### The shear modulus, longitudinal speed of sound and Poisson's ratio of selected crystals of space group Amm2, as calculated

Each row of the table corresponds to one of 10 crystals of space group Amm2 and gives its shear modulus, longitudinal speed of sound and Poisson's ratio. The values were calculated with r2SCAN using VASP.

| crystal | shear modulus (GPa) | longitudinal speed of sound (km/s) | Poisson's ratio |
|---|---|---|---|
| Si7C | 76 | 9.14 | 0.212 |
| GaB3Sb4 | 64 | 5.35 | 0.199 |
| Ga4As3P | 50 | 5.33 | 0.231 |
| AlGa3SbP3 | 48 | 5.75 | 0.239 |
| Si3Ge5 | 47 | 5.82 | 0.239 |
| Cd4TeSeS2 | 16 | 3.74 | 0.366 |
| AlIn3Sb2P2 | 30 | 4.46 | 0.280 |
| In4SbP3 | 30 | 4.47 | 0.285 |
| ZrPN3 | 63 | 8.30 | 0.338 |
| HfPN3 | 72 | 6.90 | 0.328 |

The longitudinal speed of sound ranges from 3.74 km/s for Cd4TeSeS2 up to 9.14 km/s for Si7C. As a rule, though not without exceptions, the crystals whose longitudinal speed of sound is higher are also those whose shear modulus is higher. One departure from this trend is Si3Ge5: its longitudinal speed of sound of 5.82 km/s is higher than that of GaB3Sb4 (5.35 km/s), yet its shear modulus, 47 GPa, is lower than the 64 GPa of GaB3Sb4. Splitting the table into the 4 crystals that contain antimony and all others gives mean longitudinal speeds of sound of 5.01 km/s and 6.54 km/s, respectively.